For each of 11 point defects in crystals that contain indium, the table gives maximum shift of a host atom and gap between filled and empty levels. The values come from calculations with PBE+D3(BJ), carried out in VASP 6.6.1.

```
crystal     crystal structure                                                                      defect  max. shift of a host atom (Å)  gap between filled and empty levels (eV)
Ga3InSe4                 P3m1                                  Ga vacancy (site 1 of 3), cell of 31 atoms                            0.8                                     0.000
Ga2In2SeS3               P3m1                         In vacancy (next to 1 Ga and 3 S), cell of 31 atoms                            1.7                                     0.000
InSbTeSe2                 R3m                                         Se-on-Sb antisite, cell of 35 atoms                            0.3                                     0.000
LiInO2                 P4/nmm  Li interstitial, +1.5% biaxial strain in the (001) plane, cell of 33 atoms                            0.2                                     0.000
In4TeSeS2                P3m1                            S-on-Te antisite (site 1 of 2), cell of 48 atoms                            0.1                                     0.177
In4Te2SeS                P3m1                                          S-on-Se antisite, cell of 32 atoms                            0.0                                     0.181
Ga3InTe2S2               P3m1                                  Te vacancy (site 2 of 2), cell of 31 atoms                            0.3                                     0.182
In4TeSe2S                P3m1                           Te-on-Se antisite (site 1 of 2), cell of 32 atoms                            0.1                                     0.302
InSe                    P-6m2                                  Se vacancy (site 2 of 2), cell of 31 atoms                            0.3                                     0.326
GaIn5Se5S                P3m1                                  Se vacancy (site 2 of 5), cell of 35 atoms                            1.0                                     0.765
ZnIn2S4                   R3m                                  S vacancy (next to 4 In), cell of 27 atoms                            1.1                                     0.799
```

Sorting the entries by maximum shift of a host atom does not bring the gap between filled and empty levels into any clear order. The 5 crystals that contain tellurium have a mean maximum shift of a host atom of 0.2 Å, the remaining ones a mean of 0.8 Å. The maximum shift of a host atom is largest for the In vacancy in Ga2In2SeS3 (1.7 Å) and smallest for the S-on-Se antisite in In4Te2SeS (0.0 Å).